# Mean nearest-neighbour distance and surface energy of films that contain arsenic

The following table contains calculated mean nearest-neighbour distance and surface energy for 16 films that contain arsenic. All calculations used PET-OMat-S and were run in UPET.

| crystal | crystal structure | film | mean nearest-neighbour distance (Å) | surface energy (J/m²) |
|---|---|---|---|---|
| Sr3As4(010) | Fdd2 | 8.9 Å | 2.788 | 0.44 |
| In3Sb2As(100) | Imm2 | 9.2 Å | 2.736 | 0.37 |
| In3SbAs2(11-20) | P3m1 | 8.8 Å | 2.698 | 0.38 |
| Ta5As4(110) | I4/m | 6.9 Å | 2.642 | 0.88 |
| MgCd2AsP(11-20) | P3m1 | 4.2 Å | 2.614 | 0.43 |
| In2AsP(100) | Pmn2_1 | 6.4 Å | 2.592 | 0.54 |
| Mo5As4(110) | I4/m | 20.3 Å | 2.529 | 0.84 |
| Al4GaSb2As3(11-20) | R3m | 6.3 Å | 2.510 | 0.59 |
| Ga2In3As3P2(11-20) | R3m | 6.2 Å | 2.499 | 0.52 |
| AlGa2As3(100) | Imm2 | 6.0 Å | 2.471 | 0.64 |
| AlInAsP(11-20) | R3m | 6.1 Å | 2.429 | 0.67 |
| GaCoCuAs(010) | Pmn2_1 | 5.8 Å | 2.406 | 1.37 |
| Al6SbAsP4(010) | Cm | 6.0 Å | 2.391 | 0.90 |
| Al2GaAsP2(010) | Imm2 | 5.9 Å | 2.379 | 0.94 |
| Ni2AsP(11-20) | P-6m2 | 8.7 Å | 2.289 | 1.02 |
| LaFe2AsN(100) | Cmcm | 3.8 Å | 2.017 | 1.26 |

The values of surface energy span the interval between 0.37 J/m², for In3Sb2As(100), and 1.37 J/m², for GaCoCuAs(010). There is a general tendency for the surface energy to decrease as the mean nearest-neighbour distance increases. A comparison of Ta5As4(110) and Ga2In3As3P2(11-20) runs against this tendency. Ta5As4(110) has the larger mean nearest-neighbour distance of the two (2.642 Å against 2.499 Å), while its surface energy (0.88 J/m²) is higher than that of Ga2In3As3P2(11-20) (0.52 J/m²). A mean surface energy of 0.50 J/m² is found for the 5 crystals that contain indium, and a mean of 0.85 J/m² for all others.